The following 10 sheets that contain chlorine were calculated with rev-vdW-DF2 in VASP 6.6.1, and the table reports their work function and energy above the bulk.

```
crystal          form  work function (eV)  energy above the bulk (J/m²)
TiClO    single layer                 5.4                         0.221
CuCl2        3 layers                 6.7                         0.219
FeCl2        4 layers                 5.7                         0.245
In2SbCl      2 layers                 4.8                         0.057
TiCl3    single layer                 5.4                         0.231
FeNiCl4  single layer                 5.9                         0.237
NbBiCl       4 layers                 4.1                         0.298
TiFeCl6  single layer                 6.0                         0.239
YCl          2 layers                 5.0                         0.230
GaCCl        2 layers                 6.1                         0.238
```

The work function and the energy above the bulk appear to be unrelated for the crystals considered here.